Ionisation energy and band gap of films that contain tellurium: calculated values

This table contains 8 films that contain tellurium. Their ionisation energy and band gap were computed in SIESTA with PBEsol.

| crystal | crystal structure | film | ionisation energy (eV) | band gap (eV) |
|---|---|---|---|---|
| ScCoTe(110) | half-Heusler | 8.4 Å | 3.3 | 0.2 |
| GeTe(001) | rock salt | 10.7 Å | 4.7 | 0.5 |
| CdHgTeS(11-20) | P3m1 | 8.7 Å | 5.5 | 1.2 |
| BaTe(110) | rock salt | 12.3 Å | 3.5 | 1.5 |
| Mg5Zn5Te6S4(110) | – | 11 Å, S at the surface | 5.4 | 1.6 |
| MgCdTe2(11-20) | R3m | 7.0 Å | 5.5 | 2.0 |
| CdTe(10-10) | wurtzite | 4.0 Å | 5.4 | 2.0 |
| Mg4TeS3(11-20) | P3m1 | 8.3 Å | 5.6 | 2.7 |

For Mg4TeS3(11-20) an ionisation energy of 5.6 eV was obtained, the highest in the set, and for ScCoTe(110) one of 3.3 eV, the lowest. Where the band gap is larger, the ionisation energy is mostly higher too. This tendency is not followed by Mg5Zn5Te6S4(110) and CdHgTeS(11-20). Although Mg5Zn5Te6S4(110) has the larger band gap (1.6 eV, compared with 1.2 eV for CdHgTeS(11-20)), its ionisation energy of 5.4 eV is lower than the 5.5 eV of CdHgTeS(11-20). The 3 crystals that contain sulfur have a mean ionisation energy of 5.5 eV. For the others, the mean is 4.5 eV.